Below are volume per atom and density of 15 crystals that contain iron. None of the values is measured. They were computed in SevenNet 0.13.0 with SevenNet-l3i5. Mean atomic mass comes from the chemical formula, not from the calculations.

| crystal | volume per atom (Å³) | density (g/cm³) | mean atomic mass (u) |
|---|---|---|---|
| FePt3 (Cu3Au type) | 14.797 | 17.986 | 160.27 |
| FePt3 (Pmmm) | 14.836 | 17.939 | 160.27 |
| FePb2 (I4/mcm) | 22.315 | 11.664 | 156.75 |
| TiFeSb4 (I422) | 20.277 | 8.063 | 98.46 |
| Mn2FeIr (Heusler) | 12.746 | 11.658 | 89.49 |
| Fe3Sb (Cu3Au type) | 13.634 | 8.808 | 72.32 |
| Fe3CoNiPd (Cm) | 12.258 | 8.841 | 65.26 |
| FeCoGe2 (P2_1) | 12.612 | 8.559 | 65.01 |
| Fe3Se2S (P-3m1) | 14.274 | 6.932 | 59.59 |
| Fe5CuPd2N2 (I4/mmm) | 11.636 | 8.329 | 58.36 |
| MnFe3 (Cmmm) | 11.283 | 8.186 | 55.62 |
| AlFe3 (Fm-3m) | 11.853 | 6.813 | 48.63 |
| Fe3N (P6_322) | 10.145 | 7.429 | 45.39 |
| FeNiO2 (P4/mmm) | 10.038 | 6.061 | 36.63 |
| Fe2CoNi3B6 (Amm2) | 8.089 | 7.040 | 34.30 |

The mean atomic mass and the volume per atom tend to rise together. Crystals with a higher mean atomic mass mostly have a larger volume per atom. FePt3 (Cu3Au type) goes against this trend. Its mean atomic mass is higher than that of TiFeSb4, 160.27 u against 98.46 u. Yet its volume per atom is smaller, 14.797 Å³ against 20.277 Å³.

The tendency also breaks for Mn2FeIr and Fe3Se2S. Mn2FeIr leads in mean atomic mass with 89.49 u to 59.59 u. Its volume per atom of 12.746 Å³ is nonetheless smaller than the 14.274 Å³ found for Fe3Se2S. Of the crystals listed, 3 contain nickel. On average, their volume per atom is 10.128 Å³. For the others it is 14.201 Å³. At the top of the volume per atom range is FePb2, with 22.315 Å³. At the bottom is Fe2CoNi3B6, with 8.089 Å³.